**Table of crystals of space group Fm-3m with formation energy, band gap and density of states near the Fermi level**

Below are 7 crystals of space group Fm-3m with their formation energy, band gap and density of states near the Fermi level. All values are calculated: PBE, run in VASP.

| crystal | formation energy (eV/atom) | band gap (eV) | DOS within 0.2 eV of the Fermi level (states/eV per atom) |
|---|---|---|---|
| Mn6FeIrN2 | -0.14 | 0.000 | 1.25 |
| Li3Ag | -0.16 | 0.000 | 0.38 |
| Sr2CoH6 | -0.48 | 0.000 | 0.18 |
| Ca2SbPS6 | -0.55 | 0.000 | 0.47 |
| Sc6InSnC2 | -0.77 | 0.000 | 0.36 |
| Rb2WBr6 | -1.12 | 0.000 | 1.26 |
| CaLaTi2O6 | -3.18 | 0.000 | 0.27 |

The formation energy ranges from -3.18 eV/atom for CaLaTi2O6 to -0.14 eV/atom for Mn6FeIrN2. The density of states near the Fermi level does not track the formation energy here, as far as I can see.